**Computed Poisson's ratio and transverse speed of sound for crystals of space group P3m1**

Here we summarize GFN1-xTB calculations in tblite of the Poisson's ratio and transverse speed of sound for 19 crystals of space group P3m1.

| crystal | Poisson's ratio | transverse speed of sound (km/s) |
|---|---|---|
| B2PN | 0.18 | 7.52 |
| TiSi3C4 | 0.30 | 5.18 |
| Si9GePb2C12 | 0.24 | 4.81 |
| Al8AsP7 | 0.28 | 3.84 |
| SiGe2 | 0.29 | 3.00 |
| Si3Ge2SnC2 | 0.33 | 2.96 |
| Si3Sn | 0.32 | 2.94 |
| Si3Ge2PbC2 | 0.32 | 2.74 |
| Si5Sn3 | 0.32 | 2.58 |
| Si5Ge4Sn3 | 0.31 | 2.57 |
| Ge3C | 0.35 | 2.48 |
| Ga3AlAs4 | 0.28 | 2.46 |
| Al2Ga4As5N | 0.33 | 2.31 |
| AlIn2AsP2 | 0.35 | 2.22 |
| In6AsP5 | 0.34 | 2.21 |
| SiSn2 | 0.36 | 1.93 |
| SiGe7Sn4 | 0.39 | 1.75 |
| GeSn | 0.40 | 1.47 |
| Si2Ge3Sn3 | 0.41 | 1.46 |

As a rule, the Poisson's ratio is lower where the transverse speed of sound is higher, with some exceptions. Compare Si3Ge2SnC2 and Ga3AlAs4. The transverse speed of sound is higher for Si3Ge2SnC2 (2.96 km/s against 2.46 km/s), but the Poisson's ratio of Si3Ge2SnC2 is higher (0.33 against 0.28), contrary to the trend. Crystals that contain tin, 8 in this table, average 0.35 in Poisson's ratio, while the others average 0.30.